# Point defects in crystals that contain silicon: maximum atomic spin moment and maximum gap near the Fermi level

The table lists the maximum atomic spin moment and maximum gap near the Fermi level of 8 point defects in crystals that contain silicon, calculated with vdW-DF-C09 in SIESTA. All structures were relaxed with PBE before these calculations.

```json
[
  {"crystal": "Ni2SiO4", "crystal structure": "spinel", "defect": "Bi-doped, cell of 28 atoms", "max. spin moment of an atom (μB)": 1.6, "max. gap near the Fermi level (eV)": 0.56},
  {"crystal": "Zr2HfSiO8", "crystal structure": "Cmmm", "defect": "Nb-doped, cell of 48 atoms", "max. spin moment of an atom (μB)": 0.7, "max. gap near the Fermi level (eV)": 1.51},
  {"crystal": "Si2GeN4", "crystal structure": "Pm", "defect": "C-doped, cell of 28 atoms", "max. spin moment of an atom (μB)": 0.7, "max. gap near the Fermi level (eV)": 2.60},
  {"crystal": "MgSiO3", "crystal structure": "C2/m", "defect": "Cu-doped, cell of 30 atoms", "max. spin moment of an atom (μB)": 0.6, "max. gap near the Fermi level (eV)": 2.62},
  {"crystal": "ZrSiO4", "crystal structure": "I-4m2", "defect": "Ta-doped, −3.6% biaxial strain in the (001) plane, cell of 30 atoms", "max. spin moment of an atom (μB)": 0.4, "max. gap near the Fermi level (eV)": 2.89},
  {"crystal": "SiGeN2O", "crystal structure": "Cm", "defect": "B-doped, cell of 30 atoms", "max. spin moment of an atom (μB)": 0.3, "max. gap near the Fermi level (eV)": 3.15},
  {"crystal": "SiGeO4", "crystal structure": "C222_1", "defect": "F interstitial, cell of 25 atoms", "max. spin moment of an atom (μB)": 0.2, "max. gap near the Fermi level (eV)": 3.84},
  {"crystal": "Si2GeO6", "crystal structure": "C2", "defect": "Ga-doped, cell of 36 atoms", "max. spin moment of an atom (μB)": 0.2, "max. gap near the Fermi level (eV)": 4.06}
]
```

Crystals with a larger maximum gap near the Fermi level mostly have a smaller maximum atomic spin moment. The maximum gap near the Fermi level peaks at 4.06 eV for Ga-doped Si2GeO6 and bottoms out at 0.56 eV for Bi-doped Ni2SiO4.